For 8 point defects in crystals that contain copper, the table gives the substitution energy and change in volume per atom. These are calculated values, obtained with PBEsol in GPAW 26.7.0.

\begin{tabular}{lrrrr}
\hline
crystal & crystal structure & defect & substitution energy (eV) & change in volume (\%) \\
\hline
Ga2CuAgSe4 & I-4 & Pb-doped, cell of 32 atoms & 1.347 & 5.14 \\
Al2Cu & P-3m1 & Sn-doped, cell of 27 atoms & 0.691 & 2.58 \\
GaCuSe2 & I-42d & Pb-doped, −1.6\% biaxial strain in the (001) plane, cell of 32 atoms & 1.857 & 3.12 \\
Al7Cu & C2/m & In-doped, cell of 24 atoms & 0.747 & 2.33 \\
Cu2ZnSnSe4 & I-42m & Sb-doped, cell of 32 atoms & 1.034 & 0.56 \\
CuBr & zinc blende & Mn-doped, cell of 32 atoms & 1.265 & 1.68 \\
CuH & wurtzite & Pt-doped, cell of 36 atoms & 0.002 & 1.39 \\
AlCu & WC type & Co-doped, cell of 36 atoms & -0.762 & -0.77 \\
\hline
\end{tabular}

Of all entries, Pb-doped GaCuSe2 has the highest substitution energy (1.857 eV) and Co-doped AlCu has the lowest substitution energy (−0.762 eV). As a rough rule in this set, the higher the substitution energy, the larger the change in volume per atom, with some pairs breaking the pattern.

The trend does not hold for Sb-doped Cu2ZnSnSe4 compared with Sn-doped Al2Cu. Although Sb-doped Cu2ZnSnSe4 has the higher substitution energy, 1.034 eV against 0.691 eV, its change in volume per atom of 0.56 % is smaller than the 2.58 % of Sn-doped Al2Cu. If you separate out the 3 crystals that contain selenium, their mean substitution energy comes to 1.413 eV. The remaining crystals have a mean of 0.389 eV. For the defect energies, the defects are neutral and the reference for exchanged atoms is the pure elements.